For 7 crystals that contain titanium, the mean nearest-neighbour distance and density of states near the Fermi level given below were calculated with AM05 using SIESTA 5.4.2. The column for mean atomic mass reflects only the formula of each crystal, not any calculated property.

```
crystal             mean nearest-neighbour distance (Å)  DOS within 0.2 eV of the Fermi level (states/eV per atom)  mean atomic mass (u)
TiInBi2O6 (Amm2)                                  2.003                                                        0.3                 67.66
TiNbCN (P3m1)                                     2.182                                                        0.5                 41.70
Hf2TiNbN4 (Pmmm)                                  2.187                                                        0.4                 69.22
TiCu (Cmcm)                                       2.557                                                        1.1                 55.71
BaTiSe3 (P4mm)                                    2.669                                                        0.2                 84.42
TiPt3 (Cu3Au type)                                2.750                                                        0.4                158.28
TiTa2Al (P4/mmm)                                  2.794                                                        1.1                109.19
```

The mean nearest-neighbour distance ranges from 2.003 Å for TiInBi2O6 to 2.794 Å for TiTa2Al. In most pairs of crystals, the one whose mean atomic mass is higher also has the larger mean nearest-neighbour distance. TiInBi2O6 has a higher mean atomic mass than TiNbCN (67.66 u against 41.70 u), yet its mean nearest-neighbour distance is smaller, at 2.003 Å against 2.182 Å.